**Substitution energy and maximum atomic spin moment of nitrogen-doped crystals that contain oxygen**

This report covers 9 nitrogen-doped crystals that contain oxygen. Their substitution energy and maximum atomic spin moment were obtained from r2SCAN calculations carried out with VASP 6.6.1.

```
crystal	crystal structure	defect	substitution energy (eV)	max. spin moment of an atom (μB)
Mg5ZnO6	C2/m	N-doped, cell of 24 atoms	5.541	0.444
Y2TaNbO8	C2	N-doped, cell of 24 atoms	5.340	0.528
ZnWO4	P2/c	N-doped, cell of 24 atoms	4.830	0.535
Mg2ZnCdO4	P4/mmm	N-doped, cell of 32 atoms	4.781	0.329
CdSnO3	R-3	N-doped, cell of 40 atoms	4.748	0.575
MgSb2O6	P4_2/mnm	N-doped, cell of 36 atoms	4.633	0.620
Sr2PdO3	Immm	N-doped, cell of 30 atoms	4.491	0.478
TiNiO3	R-3	N-doped, cell of 40 atoms	4.470	1.642
MgCr2O4	I4_1/amd	N-doped, cell of 28 atoms	4.265	2.838
```

A lower substitution energy is usually found in the crystals with a larger maximum atomic spin moment, although not in every case. The tendency does not hold for N-doped Y2TaNbO8 and N-doped Mg2ZnCdO4. The maximum atomic spin moment of N-doped Y2TaNbO8 is larger, 0.528 μB compared with 0.329 μB, but its substitution energy, 5.340 eV, is higher than that of N-doped Mg2ZnCdO4, 4.781 eV. Sorted from the largest maximum atomic spin moment to the smallest maximum atomic spin moment, the list starts with N-doped MgCr2O4 at 2.838 μB and ends with N-doped Mg2ZnCdO4 at 0.329 μB.

All defects here carry no charge. Their energies are given for atoms exchanged with the pure elements.